**Calculated minimum direct gaps for crystals of space group Fm-3m**

The table lists the minimum direct gaps of 11 crystals of space group Fm-3m, calculated with G0W0@PBE in VASP. Before these calculations, the structures were relaxed with PBEsol. Unlike the other values, the mean atomic mass comes directly from the formula.

```
crystal     mean atomic mass (u)  minimum direct gap (eV)
Cs2SnBr6                   95.99                     3.22
LiRePb2O6                  70.35                     2.21
Ba2LaTaO6                  69.05                     4.85
Cs2NaSbCl6                 62.33                     5.08
Cs2GeCl6                   61.24                     4.82
K2PtCl6                    54.00                     4.01
Na2TaNbO6                  41.58                     2.95
Rb2PtH6                    41.34                     6.46
Na2PtH6                    27.46                     6.54
Na3P                       24.99                     1.34
Na2LiAlH6                   8.60                     5.01
```

The table shows no clear relation between mean atomic mass and minimum direct gap. The mean atomic mass hardly separates LiRePb2O6 (70.35 u) from Ba2LaTaO6 (69.05 u), while the minimum direct gap does, with 2.21 eV against 4.85 eV.